Work function and surface energy for a set of films that contain nickel

Calculations with r2SCAN in the unnamed code gave the work function and surface energy of 13 films that contain nickel, which are collected in this table.

| crystal | crystal structure | film | work function (eV) | surface energy (J/m²) |
|---|---|---|---|---|
| KNi2Se2(100) | I4/mmm | 5.8 Å | 3.818 | 0.48 |
| LaNiBN(001) | P4/nmm | 22.1 Å | 2.075 | 0.95 |
| NiPt5SiGe3(010) | Amm2 | 6.9 Å | 4.932 | 1.25 |
| NiSi2(110) | fluorite | 9.6 Å | 4.824 | 1.28 |
| Al5NiCu4(010) | Cm | 4.1 Å | 4.609 | 1.54 |
| Al6Ni2CuPt(11-20) | P3m1 | 6.1 Å | 4.765 | 1.61 |
| TiNiSi4(11-20) | R-3m | 5.5 Å | 4.728 | 1.62 |
| Al4Ni5Cu(110) | P4/mmm | 4.1 Å | 4.768 | 1.81 |
| Ta2Ni3(110) | P4/nmm | 8.9 Å | 4.755 | 2.41 |
| HfGaNi(10-10) | P-62m | 5.9 Å | 4.080 | 2.42 |
| Al3NiRu(100) | I4mm | 10.7 Å | 4.050 | 2.48 |
| MnNi3(311) | Cu3Au type | 5.3 Å | 4.312 | 2.53 |
| NiW(110) | P4/mmm | 11.2 Å | 4.391 | 2.98 |

In this set of crystals, the surface energy gave no clear indication of the work function. No crystal in the table had a surface energy above that of NiW(110), which was 2.98 J/m², or below that of KNi2Se2(100), which was 0.48 J/m².